Table: work function, surface energy and density of states near the Fermi level for films that contain aluminium

The table below gives the work function, surface energy and density of states near the Fermi level of 8 films that contain aluminium, all calculated with PBE in ABINIT 10.8.3.

```
crystal          crystal structure    film  work function (eV)  surface energy (J/m²)  DOS within 0.2 eV of the Fermi level (states/eV per atom)
AlIn(101)                   P4/mmm  12.9 Å                3.93                   0.40                                                      0.468
AlGa(100)                     Aem2   4.6 Å                4.36                   0.68                                                      0.492
AlCo2Bi(001)                  P2_1  10.0 Å                4.05                   0.76                                                      1.723
ScAl2P3(11-20)               P-6m2   7.3 Å                4.79                   0.86                                                      0.268
CaAl2Si2(11-20)              P-3m1   6.2 Å                4.17                   0.94                                                      0.268
Al2Cu(0001)              CdI2 type  12.4 Å                4.27                   1.16                                                      0.430
Al4RuMo(100)                  Cmmm   9.1 Å                4.34                   1.56                                                      0.878
TiAl2(100)                    Cmmm   7.9 Å                4.21                   1.75                                                      0.778
```

Across these crystals, the work function says little about the density of states near the Fermi level.